On the band gap, layer spacing, mean nearest-neighbour distance and energy above the bulk of sheets that contain germanium

The table that follows gives calculated values of band gap, layer spacing, mean nearest-neighbour distance and energy above the bulk for 11 sheets that contain germanium. All calculations were run in the unnamed code with rVV10.

| crystal | form | band gap (eV) | layer spacing (Å) | mean nearest-neighbour distance (Å) | energy above the bulk (J/m²) |
|---|---|---|---|---|---|
| MgGeSn2O4 | 2 layers | 1.5 | 4.771 | 2.06 | 0.5 |
| GeS | 5 layers | 1.4 | 5.390 | 2.48 | 0.6 |
| Ge3SnSe2S2 | 2 layers | 1.1 | 5.697 | 2.54 | 0.6 |
| GeSnSe2 | 2 layers | 0.8 | 5.752 | 2.66 | 0.6 |
| TiGeO3 | 2 layers | 1.6 | 6.393 | 1.93 | 0.3 |
| Ge2Te3 | 2 layers | 0.0 | 7.072 | 2.68 | 0.5 |
| GeBiTe3 | 3 layers | 0.3 | 7.190 | 2.73 | 0.4 |
| CdGeSe3 | 3 layers | 0.0 | 8.770 | 2.72 | 0.6 |
| GaGeSbTe4 | 2 layers | 0.0 | 13.899 | 2.92 | 0.5 |
| GeSb2Te4 | 2 layers | 0.0 | 14.130 | 3.02 | 0.5 |
| GeSnSb4Te8 | 2 layers | 0.0 | 14.213 | 3.03 | 0.5 |

Between GeSnSe2 and Ge2Te3, the mean nearest-neighbour distance hardly differs (2.66 Å compared with 2.68 Å), while the band gap differs markedly (0.8 eV compared with 0.0 eV). A larger mean nearest-neighbour distance generally goes along with a smaller band gap in this table. Counter to this trend, the mean nearest-neighbour distance of GeBiTe3 (2.73 Å) is larger than that of Ge2Te3 (2.68 Å), and yet the band gap of GeBiTe3 (0.3 eV) is larger than that of Ge2Te3 (0.0 eV). Taken together, the 5 crystals that contain tellurium reach a mean band gap of 0.1 eV. For the remaining crystals the mean is 1.1 eV.